Calculated elastic constant C11, bulk modulus, mean nearest-neighbour distance and density of crystals that contain gold

The table below lists the elastic constant C11, bulk modulus, mean nearest-neighbour distance and density of 10 crystals that contain gold, all calculated with PET-OMAD-S in UPET.

```
crystal              C11 (GPa)  bulk modulus (GPa)  mean nearest-neighbour distance (Å)  density (g/cm³)
Ta8Au (I4/mmm)           234.7               190.5                               2.8342           17.292
Nb3Au (Pm-3n)            306.8               178.2                               2.6636           11.403
Cu2Au (cubic Laves)      199.8               160.0                               2.5430           13.682
HfAlAu2 (Heusler)        158.7               145.4                               2.8306           14.253
TiInAu2 (Heusler)        139.7               133.3                               2.8394           13.112
InAuO2 (P6_3/mmc)        173.2               132.2                               2.0703            9.748
LiAu3 (Cu3Au type)       161.9               119.7                               2.8152           15.732
InAgAu2 (P3m1)           125.4               109.2                               2.8599           14.083
MgAlAu2 (P6_3/mmc)       175.8               105.4                               2.6876           10.499
CaHfAu2Sn4 (P4/mmm)       99.7                75.0                               3.0602           10.450
```

The elastic constant C11 follows the bulk modulus fairly well here. In most pairs of crystals, the one with the higher bulk modulus also has the higher elastic constant C11. One exception is worth pointing out: TiInAu2 has a higher bulk modulus than MgAlAu2 (133.3 GPa against 105.4 GPa), but its elastic constant C11 is lower, 139.7 GPa compared with 175.8 GPa. The elastic constant C11 is highest for Nb3Au (306.8 GPa) and lowest for CaHfAu2Sn4 (99.7 GPa).